# Table of bulk modulus, maximum zone-centre phonon frequency without LO shift and static permittivity for crystals that contain chlorine

Calculations with PBE+D3(BJ) in VASP provide the bulk modulus, maximum zone-centre phonon frequency without LO shift and static permittivity of 6 crystals that contain chlorine, which are given in the table below.

```
crystal  structure  bulk modulus (GPa)  max. phonon at Γ, no LO shift (cm⁻¹)  static relative permittivity
BeCl2         Ibam                11.4                                 686.6                          3.62
AlClO         Pmmn                48.8                                 794.3                          6.68
KNbCl6       F-43m                12.3                                 361.9                          7.09
ScAgCl4       P2/m                16.9                                 314.1                          8.57
MgCl2         Pmma                21.0                                 450.8                         13.22
ZrPCl         P3m1                32.3                                 356.4                         21.54
```

The static permittivity ranges from 3.62 for BeCl2 to 21.54 for ZrPCl. As the maximum zone-centre phonon frequency without LO shift increases, the static permittivity mostly decreases. An exception is AlClO. Its maximum zone-centre phonon frequency without LO shift of 794.3 cm⁻¹ exceeds the 686.6 cm⁻¹ of BeCl2, but its static permittivity, 6.68, is higher than that of BeCl2, 3.62. Although the maximum zone-centre phonon frequency without LO shift is almost equal for KNbCl6 (361.9 cm⁻¹) and ZrPCl (356.4 cm⁻¹), the static permittivity differs markedly, at 7.09 against 21.54.